# Computed transverse speed of sound and bulk modulus in crystals that contain magnesium

For 14 crystals that contain magnesium, we collect here the transverse speed of sound and bulk modulus as obtained from PET-OMAD-S calculations carried out in UPET.

```
crystal,structure,transverse speed of sound (km/s),bulk modulus (GPa)
Mg2PbSe2S,Cmc2_1,1.2,31.95
NaMg2AlTe4,I-42m,1.6,30.63
MgCd3Te2S2,P3m1,1.7,47.76
KMgSb,P4/nmm,2.1,23.02
MgZn2Se3,I-4m2,2.2,55.97
MgZn2Cu,P4/mmm,2.2,78.87
Mg2SiSnAs4,I-4,2.4,54.38
Ba3MgS4,Pm-3m,2.6,48.50
MgZn3S4,P-43m,2.8,70.29
Mg2SnS3,P-3m1,3.3,69.54
Mg2Ge,antifluorite,3.4,48.56
Mg4Se3S,Pm-3m,3.4,67.10
Mg3CdO4,Pm-3m,4.3,153.20
Mg2SiGeN4,P2_1,4.9,161.67
```

In terms of bulk modulus, the table spans from KMgSb, at 23.02 GPa, up to Mg2SiGeN4, at 161.67 GPa. On the whole, the transverse speed of sound is higher where the bulk modulus is higher, although the trend is not strict. Not every pair follows this pattern. Although MgZn2Cu has a higher bulk modulus than Mg2Ge, 78.87 GPa versus 48.56 GPa, its transverse speed of sound of 2.2 km/s is lower than that of Mg2Ge, which is 3.4 km/s.